**Data on crystals of three elements: elastic constant C13, Debye temperature and elastic constant C12**

Below are the elastic constant C13, Debye temperature and elastic constant C12 of 7 crystals of three elements. All values come from revPBE+D3(BJ) calculations run in SIESTA.

| crystal | structure | C13 (GPa) | elastic Debye temperature (K) | C12 (GPa) |
|---|---|---|---|---|
| ZnSiN2 | P3m1 | 86 | 643.5 | 120.5 |
| ZnSnN2 | P3m1 | 75 | 387.6 | 104.2 |
| ZnGeN2 | P3m1 | 68 | 482.0 | 109.5 |
| Zn3Se2S | I-4m2 | 55 | 274.7 | 35.0 |
| Mg3Se2S | I-4m2 | 47 | 248.8 | 32.9 |
| H4NF | P6_3mc | 28 | 344.6 | 31.6 |
| Rb2ICl | P4/mmm | 6 | 152.6 | 4.7 |

- The Debye temperature is highest for ZnSiN2 (643.5 K) and lowest for Rb2ICl (152.6 K).
- The elastic constant C12 and the Debye temperature tend to rise together: a higher elastic constant C12 usually goes with a higher Debye temperature.
- The tendency does not hold for Zn3Se2S and H4NF. Although the elastic constant C12 of Zn3Se2S, 35.0 GPa, is higher than that of H4NF, 31.6 GPa, its Debye temperature of 274.7 K is lower than the 344.6 K of H4NF.
- Down one group, the Debye temperature falls at each step: ZnSiN2 643.5 K, ZnGeN2 482.0 K, ZnSnN2 387.6 K.